# A table of tantalum vacancies in crystals that contain carbon: maximum shift of a host atom, density of states near the Fermi level and outward shift of the neighbours

For each of 9 tantalum vacancies in crystals that contain carbon, the table gives the maximum shift of a host atom, density of states near the Fermi level and outward shift of the neighbours, computed with PBEsol using the VASP 6.6.1 code.

```
crystal	crystal structure	defect	max. shift of a host atom (Å)	DOS within 0.4 eV of the Fermi level (states/eV per atom)	mean outward shift of neighbours (Å)
HfTaC2	R-3m	Ta vacancy, cell of 31 atoms	0.06	0.23	0.055
HfTaNbC3	Imm2	Ta vacancy, cell of 29 atoms	0.12	0.26	0.088
HfTa2NbC4	P2/m	Ta vacancy (site 2 of 2), cell of 31 atoms	0.08	0.27	0.041
Ta3Nb2C5	C2/m	Ta vacancy (site 2 of 2), cell of 29 atoms	0.12	0.28	0.038
TaNb2CN2	P3m1	Ta vacancy, cell of 23 atoms	0.13	0.33	0.112
Ta3CN2	Pmm2	Ta vacancy (site 3 of 4), cell of 23 atoms	0.20	0.34	0.121
TiTa3Al2C2	P3m1	Ta vacancy (site 2 of 3), cell of 31 atoms	0.08	0.35	-0.016
Ta2C	CdI2 type	Ta vacancy, −1.5% biaxial strain in the (0001) plane, cell of 26 atoms	0.06	0.39	0.059
TaMoC2	P-6m2	Ta vacancy, cell of 35 atoms	0.12	0.46	0.104
```

Knowing the density of states near the Fermi level of a crystal in this table tells one little about its outward shift of the neighbours. Averaged over the 3 crystals that contain hafnium, the density of states near the Fermi level is 0.25 states/eV per atom. For the others, it is 0.36 states/eV per atom.